We calculated the volume per atom, effective electron mass and effective hole mass of 8 crystals that contain silicon with PBEsol+D3 in SIESTA. The table collects the results.

```json
[
  {"crystal": "ZnCdSi2As4 (I-4)", "volume per atom (Å³)": 22.4, "electron mass (mₑ)": 0.1, "hole mass (mₑ)": 0.17},
  {"crystal": "SiGe3O8 (Immm)", "volume per atom (Å³)": 9.1, "electron mass (mₑ)": 0.3, "hole mass (mₑ)": 1.27},
  {"crystal": "SiC (zinc blende)", "volume per atom (Å³)": 10.4, "electron mass (mₑ)": 0.3, "hole mass (mₑ)": 0.50},
  {"crystal": "SiSnC2 (R3m)", "volume per atom (Å³)": 13.1, "electron mass (mₑ)": 0.3, "hole mass (mₑ)": 0.41},
  {"crystal": "ZnSiN2 (Pna2_1)", "volume per atom (Å³)": 10.2, "electron mass (mₑ)": 0.3, "hole mass (mₑ)": 1.19},
  {"crystal": "CaSi2O5 (C2/c)", "volume per atom (Å³)": 10.0, "electron mass (mₑ)": 0.4, "hole mass (mₑ)": 2.34},
  {"crystal": "CaSiO3 (cubic perovskite)", "volume per atom (Å³)": 9.1, "electron mass (mₑ)": 0.5, "hole mass (mₑ)": 0.85},
  {"crystal": "SiBPN4 (R3)", "volume per atom (Å³)": 11.9, "electron mass (mₑ)": 1.5, "hole mass (mₑ)": 1.10}
]
```

As a tendency, a smaller effective hole mass is found together with a larger volume per atom. One exception is ZnSiN2, whose volume per atom (10.2 Å³) is larger than that of CaSiO3 (9.1 Å³) while its effective hole mass (1.19 mₑ) is larger than that of CaSiO3 (0.85 mₑ). Crystals that contain oxygen (3 in the table) average 9.4 Å³ in volume per atom, the others 13.6 Å³.